Calculations with PBE+U in VASP 6.6.1 supplied the formation energy, volume per atom and net spin moment per atom for the 9 crystals of four elements listed here. Unlike the other columns, the mean atomic mass was not calculated but derived from each formula.

| crystal | formation energy (eV/atom) | volume per atom (Å³) | mean atomic mass (u) | net moment per atom (μB) |
|---|---|---|---|---|
| Sr3EuTi4O12 (P4/mmm) | -3.55 | 12.3 | 39.91 | 0.350 |
| CsZnCrF6 (Imma) | -2.98 | 16.4 | 40.47 | 0.333 |
| Sr5V4MoO15 (C2/m) | -2.87 | 12.4 | 39.11 | 0.240 |
| K2MnNiF7 (Imma) | -2.82 | 14.9 | 29.53 | 0.182 |
| Nb2V2PtO9 (Cmc2_1) | -2.30 | 11.6 | 44.77 | 0.000 |
| NaVAs2O7 (C2) | -2.00 | 12.9 | 30.52 | 0.182 |
| SrNi2Bi2O7 (C2) | -1.54 | 17.0 | 61.25 | 0.000 |
| K2Co2Bi2O7 (C2/m) | -1.53 | 19.7 | 55.85 | 0.000 |
| Cs2MnI6O18 (R-3) | -1.14 | 17.9 | 50.75 | 0.111 |

Broadly speaking, net spin moment per atom and formation energy move in opposite directions in this table. The tendency does not hold everywhere. For Cs2MnI6O18, the net spin moment per atom is 0.111 μB, above the 0.000 μB of Nb2V2PtO9, but the formation energy of Cs2MnI6O18, -1.14 eV/atom, is higher than that of Nb2V2PtO9, -2.30 eV/atom.